## Mean nearest-neighbour distance, net spin moment per atom and density of crystals that contain ruthenium

For 9 crystals that contain ruthenium, we worked out the mean nearest-neighbour distance, net spin moment per atom and density. The method was r2SCAN, and the program was VASP. The table shows the values. The mean atomic mass is not a calculated result. It follows from the formula.

```
crystal,structure,mean nearest-neighbour distance (Å),mean atomic mass (u),net moment per atom (μB),density (g/cm³)
SrRuO3,Pnma,2.09,47.3,0.400,6.5
MnRuSn4,I422,2.80,105.1,0.557,8.8
Sr2RuSnO6,I4/m,2.12,49.1,0.200,6.3
Sr4TiRuO8,Cmmm,2.11,44.8,0.143,5.4
Nb2Co3Ru,P6_3/mmc,2.51,77.3,0.754,9.5
Ba2RuSnO6,Fm-3m,2.20,59.0,0.212,7.2
Co3NiRu,R3m,2.49,67.3,1.313,9.7
Ba2RuSnO6,P4/mmm,2.20,59.0,0.210,7.2
CaRuO3,cubic perovskite,2.11,37.8,0.421,5.3
```

The mean nearest-neighbour distance is largest for MnRuSn4, at 2.80 Å. It is smallest for SrRuO3, at 2.09 Å. The mean nearest-neighbour distance and the mean atomic mass tend to rise together. A crystal with a larger mean nearest-neighbour distance usually has a higher mean atomic mass too. CaRuO3 and SrRuO3 go against this trend. The mean nearest-neighbour distance of CaRuO3 is larger (2.11 Å against 2.09 Å). But its mean atomic mass is lower (37.8 u against 47.3 u).